## Results for crystals of two elements: density and volume per atom

The table lists the density and volume per atom of 12 crystals of two elements, as calculated at the PBE level with VASP. The mean atomic mass was determined from the formula of each crystal, not from the calculations.

| crystal | structure | density (g/cm³) | mean atomic mass (u) | volume per atom (Å³) |
|---|---|---|---|---|
| B3N2 | P-62m | 2.3 | 12.1 | 8.85 |
| Mg2O3 | Cmcm | 3.2 | 19.3 | 10.16 |
| Ti2C | Cmcm | 5.3 | 35.9 | 11.27 |
| Si5O | I4/mmm | 2.9 | 26.1 | 15.07 |
| Rh3I | Cu3Au type | 11.1 | 108.9 | 16.29 |
| WGe | P4/nmm | 12.6 | 128.2 | 16.92 |
| TiO2 | Cm | 2.4 | 26.6 | 18.07 |
| MoS2 | Cmmm | 4.7 | 53.4 | 19.01 |
| WI | CsCl type | 13.4 | 155.4 | 19.21 |
| InP2 | P-6m2 | 4.2 | 58.9 | 23.32 |
| CsAg2 | cubic Laves | 6.6 | 116.2 | 29.38 |
| Zr4Ag | P6/mmm | 5.1 | 94.6 | 30.88 |

The largest volume per atom in the table is found for Zr4Ag (30.88 Å³), and the smallest for B3N2 (8.85 Å³). Where the volume per atom is larger, the mean atomic mass is mostly higher too.

Not every pair fits. For InP2 the volume per atom is 23.32 Å³ and the mean atomic mass is 58.9 u. For WGe they are 16.92 Å³ and 128.2 u. The mean atomic mass of InP2 is lower, although its volume per atom is larger. An exception is likewise recorded for MoS2 relative to Rh3I. The larger volume per atom belongs to MoS2, at 19.01 Å³ against 16.29 Å³, yet a mean atomic mass of 53.4 u is obtained for MoS2, which is lower than the 108.9 u of Rh3I. With PBE, volumes are generally obtained slightly too large, and densities correspondingly slightly too low.